## Maximum atomic spin moment and density of states near the Fermi level of iron vacancies

VASP calculations with PBEsol provided the maximum atomic spin moment and density of states near the Fermi level of the 9 iron vacancies in the table.

| crystal | crystal structure | defect | max. spin moment of an atom (μB) | DOS within 0.4 eV of the Fermi level (states/eV per atom) |
|---|---|---|---|---|
| Cr2FeO4 | spinel | Fe vacancy, cell of 27 atoms | 3.6 | 0.40 |
| FePt3 | Cu3Au type | Fe vacancy, cell of 31 atoms | 3.2 | 0.97 |
| Fe2Ni3Pt3 | P-4m2 | Fe vacancy (next to 8 Ni and 4 Pt), −2% biaxial strain in the (001) plane, cell of 31 atoms | 3.1 | 0.96 |
| FeNi4Pd2Pt | Pmm2 | Fe vacancy, −0.5% biaxial strain in the (010) plane, cell of 31 atoms | 2.9 | 1.19 |
| Fe2CoNi | P4/mmm | Fe vacancy, cell of 31 atoms | 2.7 | 0.92 |
| FeCo3 | Cu3Au type | Fe vacancy, cell of 31 atoms | 2.6 | 1.21 |
| MnFe6Co | Amm2 | Fe vacancy (site 1 of 4), cell of 31 atoms | 2.4 | 1.07 |
| Fe3Sn | P6_3/mmc | Fe vacancy, cell of 23 atoms | 2.3 | 0.79 |
| MgHfFe2Re2 | Pm | Fe vacancy (site 1 of 3), cell of 35 atoms | 1.3 | 0.92 |

Among the crystals listed, the density of states near the Fermi level gives no clear indication of the maximum atomic spin moment. Of the crystals listed, the Fe vacancy in FeCo3 has the highest density of states near the Fermi level (1.21 states/eV per atom) and the Fe vacancy in Cr2FeO4 the lowest (0.40 states/eV per atom).